For 9 point defects in crystals that contain oxygen, the maximum atomic spin moment and gap between filled and empty levels were calculated with PBE, using CP2K 2026.2, and the results are collected in the table. Structural relaxation was not part of these runs. It had been done before, with r2SCAN.

| crystal | crystal structure | defect | max. spin moment of an atom (μB) | gap between filled and empty levels (eV) |
|---|---|---|---|---|
| MnAl2O4 | spinel | Bi-doped, cell of 56 atoms | 4.75 | 0.00 |
| ZnCr2O4 | I4_1/amd | O vacancy, cell of 27 atoms | 3.11 | 1.04 |
| Na2SeO4 | Fddd | Se vacancy, cell of 27 atoms | 1.50 | 2.05 |
| Ta2O5 | Cmmm | As-doped, cell of 28 atoms | 0.93 | 0.39 |
| ZrHf3O8 | P-42m | Hf vacancy (site 1 of 2), cell of 23 atoms | 0.80 | 0.50 |
| GeSn3O8 | Pmmm | P-doped, cell of 24 atoms | 0.70 | 0.00 |
| K2MoO4 | spinel | 12.5% V | 0.28 | 0.00 |
| Na3VO4 | I-42m | Ti-doped, cell of 32 atoms | 0.27 | 0.07 |
| Ta3VO10 | Amm2 | Hf-doped, cell of 42 atoms | 0.26 | 0.45 |

For this set of crystals, knowing the maximum atomic spin moment says little about the gap between filled and empty levels.